The table lists the shortest interatomic distance, c/a ratio and width of the top valence band of 8 crystals with the wurtzite structure. All values were calculated with LDA in the unnamed code.

| crystal | shortest distance (Å) | c/a | top valence band width (eV) |
|---|---|---|---|
| BN | 1.55 | 1.66 | 5.56 |
| SiC | 1.87 | 1.64 | 3.95 |
| GaN | 1.93 | 1.63 | 2.92 |
| AlN | 1.88 | 1.60 | 2.44 |
| ZnS | 2.29 | 1.64 | 2.37 |
| ZnO | 1.94 | 1.62 | 1.93 |
| CdSe | 2.60 | 1.63 | 1.88 |
| CdS | 2.49 | 1.63 | 1.87 |

Among these crystals, the shortest interatomic distance of CdSe is largest, at 2.60 Å. The shortest interatomic distance of BN is smallest, at 1.55 Å. As a rule of thumb, a larger width of the top valence band comes with a smaller shortest interatomic distance in this table. Some crystals do not follow it.

The trend does not hold for GaN and AlN. Width of the top valence band: 2.92 eV for GaN, 2.44 eV for AlN. Shortest interatomic distance: 1.93 Å for GaN, 1.88 Å for AlN. So GaN has the larger width of the top valence band, but its shortest interatomic distance is larger. The 3 crystals that contain nitrogen have a mean shortest interatomic distance of 1.79 Å. The others have a mean of 2.24 Å.